Films with (11-20) faces: calculated band gap, mean nearest-neighbour distance and density of states near the Fermi level

The table below summarises the band gap, mean nearest-neighbour distance and density of states near the Fermi level of 11 films with (11-20) faces. All values were obtained from r2SCAN calculations performed in VASP.

```
crystal         crystal structure    film  band gap (eV)  mean nearest-neighbour distance (Å)  DOS within 0.2 eV of the Fermi level (states/eV per atom)
InAuSb2(11-20)               P3m1   8.6 Å            0.0                                2.686                                                      0.092
InAgSe2(11-20)               R-3m   5.9 Å            0.0                                2.652                                                      0.258
TiMoC2(11-20)                R-3m   6.1 Å            0.0                                2.050                                                      0.490
ScBC(11-20)              P6_3/mmc   8.7 Å            0.0                                1.906                                                      0.315
SnC(11-20)                   R-3m   3.5 Å            0.0                                1.779                                                      0.514
TaN(11-20)                WC type  13.2 Å            0.0                                2.179                                                      0.355
NbVC(11-20)                  P3m1   7.5 Å            0.0                                2.021                                                      0.675
V2SiC(11-20)                 R-3m   4.3 Å            0.0                                2.062                                                      0.490
WMoC2(11-20)                P-6m2   8.7 Å            0.0                                2.129                                                      0.402
ZrNbC2(11-20)                R-3m   9.6 Å            0.0                                2.165                                                      0.361
ZrTiN2(11-20)               P-6m2   6.1 Å            0.0                                2.039                                                      0.445
```

Values of the mean nearest-neighbour distance range from 1.779 Å for SnC(11-20) to 2.686 Å for InAuSb2(11-20). In broad terms, the mean nearest-neighbour distance tends to be smaller where the density of states near the Fermi level is higher. V2SiC(11-20) and ScBC(11-20) run counter to this tendency. The density of states near the Fermi level of V2SiC(11-20) (0.490 states/eV per atom) exceeds that of ScBC(11-20) (0.315 states/eV per atom), whereas the mean nearest-neighbour distance of V2SiC(11-20) (2.062 Å) is larger than that of ScBC(11-20) (1.906 Å).